Calculated formation energy and minimum direct gap for crystals that contain antimony

VASP 6.6.1 calculations with r2SCAN+rVV10 gave the formation energy and minimum direct gap of the 20 crystals that contain antimony set out in the table. Unlike the other columns, the mean atomic mass is not a computed quantity but follows from the formula.

| crystal | formation energy (eV/atom) | minimum direct gap (eV) | mean atomic mass (u) |
|---|---|---|---|
| Bi4Sb2Te8S (C2/m) | -0.240 | 0.41 | 142.15 |
| GeBi2Sb2I2 (R-3m) | -0.212 | 0.18 | 141.13 |
| PbSb2Te4 (R-3m) | -0.228 | 0.48 | 137.30 |
| BiSb5Te6Se3 (Cm) | -0.223 | 0.21 | 121.35 |
| GeSb4Te6S (P-3m1) | -0.147 | 0.34 | 113.11 |
| GeSb2Te3Se (Pm) | -0.126 | 0.42 | 111.13 |
| Ge2Sb4Te5Se3 (Cm) | -0.136 | 0.52 | 107.66 |
| Sb2As4Te8S (C2/m) | -0.029 | 0.42 | 106.40 |
| SbAsTe2Se (R3m) | -0.115 | 0.54 | 106.17 |
| AlGaIn2Sb4 (P-42m) | -0.191 | 0.48 | 101.67 |
| GeBiSb3Se7 (P3m1) | -0.289 | 0.31 | 99.97 |
| Sb2TeSeS (R3m) | -0.252 | 0.55 | 96.43 |
| Ga2SbAs (Pmn2_1) | -0.293 | 0.38 | 84.03 |
| LiYRhSb (F-43m) | -0.929 | 1.20 | 80.13 |
| ScGe2SbSe5 (P3m1) | -0.680 | 0.75 | 78.54 |
| Al3SbAs2 (P3m1) | -0.439 | 1.18 | 58.76 |
| AlBSbAs (P3m1) | -0.030 | 1.17 | 58.62 |
| Ga2GeSb2S7 (P3m1) | -0.440 | 0.87 | 56.67 |
| ScGe2SbS5 (P3m1) | -0.789 | 0.90 | 52.48 |
| Li2SbPO6 (R-3) | -2.019 | 3.17 | 26.26 |

Mean atomic mass and minimum direct gap broadly run against each other here: a higher mean atomic mass usually comes with a smaller minimum direct gap. It does not hold for PbSb2Te4 against GeBiSb3Se7: mean atomic mass 137.30 u against 99.97 u, but minimum direct gap 0.48 eV against 0.31 eV, so the minimum direct gap of PbSb2Te4 is larger.